Here the calculated density, volume per atom and band gap are shown for 10 crystals that contain iodine. The values come from rev-vdW-DF2 calculations carried out in Quantum ESPRESSO 7.5. The mean atomic mass follows from the formula of each crystal, so it is known before any calculation is run.

| crystal | structure | density (g/cm³) | volume per atom (Å³) | mean atomic mass (u) | band gap (eV) |
|---|---|---|---|---|---|
| PbI2 | CdI2 type | 5.974 | 42.714 | 154 | 2.2 |
| HgI2 | Cmc2_1 | 6.285 | 40.019 | 151 | 1.8 |
| PbIBr | R3m | 5.858 | 39.118 | 138 | 2.3 |
| CdSnI4 | C2/m | 5.316 | 38.457 | 123 | 1.5 |
| Tl2GeI3Cl3 | R3m | 5.475 | 32.637 | 108 | 0.0 |
| AuI | P4_2/ncm | 8.323 | 32.306 | 162 | 1.3 |
| HgI | CsCl type | 8.903 | 30.543 | 164 | 0.0 |
| NbSbI | P-6m2 | 7.367 | 25.665 | 114 | 0.0 |
| CrWP2I2 | P-6m2 | 7.601 | 20.082 | 92 | 0.0 |
| Sb2I2F11 | C2 | 4.308 | 18.148 | 47 | 0.0 |

The band gap mostly follows the volume per atom, so that a larger volume per atom tends to come with a larger band gap. PbIBr and PbI2 are one counterexample. The volume per atom of PbI2 (42.714 Å³) is larger than that of PbIBr (39.118 Å³), but the band gap of PbI2 (2.2 eV) is smaller than that of PbIBr (2.3 eV). A similar volume per atom does not mean a similar band gap here. The volume per atom is 32.637 Å³ for Tl2GeI3Cl3 and 32.306 Å³ for AuI, while the band gap is 0.0 eV and 1.3 eV.